# Point defects in crystals that contain aluminium: maximum gap near the Fermi level and maximum atomic spin moment

A table of 7 point defects in crystals that contain aluminium is given below, with the maximum gap near the Fermi level and maximum atomic spin moment of each. These quantities were computed with PBE, and GPAW was used for the calculations. The structures were not relaxed in these calculations. They had already been relaxed with r2SCAN.

```
crystal    crystal structure                                      defect  max. gap near the Fermi level (eV)  max. spin moment of an atom (μB)
Al2GaF9                 Cmmm                   O-doped, cell of 24 atoms                               3.739                              0.51
Al4Bi2O9                Pbam                Bi vacancy, cell of 29 atoms                               3.114                              0.33
YAlO3                    R32                                     16.7% N                               2.662                              0.25
AlHO2                   Pa-3                   P-doped, cell of 32 atoms                               2.216                              0.29
Al2GaInN4                I-4                Ga vacancy, cell of 39 atoms                               1.414                              0.22
Al5AsP4                 Imm2   P vacancy (site 1 of 2), cell of 29 atoms                               0.762                              0.06
Al2InN3               Cmc2_1  Al vacancy (site 1 of 2), cell of 23 atoms                               0.730                              0.24
```

When the crystals are compared in pairs, the one with the larger maximum atomic spin moment usually also has the larger maximum gap near the Fermi level. An exception to this tendency is formed by P-doped AlHO2 and YAlO3 with 16.7% N. The maximum atomic spin moment of P-doped AlHO2 is larger (0.29 μB against 0.25 μB), yet its maximum gap near the Fermi level (2.216 eV) is smaller than that of YAlO3 with 16.7% N (2.662 eV). The maximum atomic spin moment ranges from 0.06 μB for the P vacancy in Al5AsP4 to 0.51 μB for O-doped Al2GaF9.